## Calculated maximum atomic spin moment, density of states near the Fermi level and degree of spin polarisation near the Fermi level of crystals that contain germanium

The table below lists maximum atomic spin moment, density of states near the Fermi level and degree of spin polarisation near the Fermi level for 7 crystals that contain germanium, all calculated with mBEEF in VASP.

<table>
<tr><th>crystal</th><th>structure</th><th>max. spin moment of an atom (μB)</th><th>DOS within 0.2 eV of the Fermi level (states/eV per atom)</th><th>degree of spin polarisation (%)</th></tr>
<tr><td>MnNi4Ge3</td><td>Im-3m</td><td>3.865</td><td>0.39</td><td>2</td></tr>
<tr><td>CrNiGe</td><td>P6_3/mmc</td><td>3.302</td><td>0.42</td><td>21</td></tr>
<tr><td>CrCoGe</td><td>P6_3/mmc</td><td>2.915</td><td>0.51</td><td>35</td></tr>
<tr><td>Mn3Ge</td><td>Cu3Au type</td><td>2.371</td><td>0.86</td><td>78</td></tr>
<tr><td>MnCo2Ge</td><td>Heusler</td><td>3.258</td><td>0.32</td><td>87</td></tr>
<tr><td>CrCo2Ge</td><td>Heusler</td><td>2.320</td><td>0.44</td><td>96</td></tr>
<tr><td>TiCo2Ge</td><td>Heusler</td><td>1.163</td><td>0.20</td><td>100</td></tr>
</table>

Crystals with a larger maximum atomic spin moment tend to have a lower degree of spin polarisation near the Fermi level. MnCo2Ge runs against this tendency: its maximum atomic spin moment of 3.258 μB is larger than that of CrCoGe (2.915 μB), yet its degree of spin polarisation near the Fermi level, 87 %, is higher than the 35 % of CrCoGe. Averaged over the 4 crystals that contain cobalt, the degree of spin polarisation near the Fermi level is 80 %, against 34 % for the rest.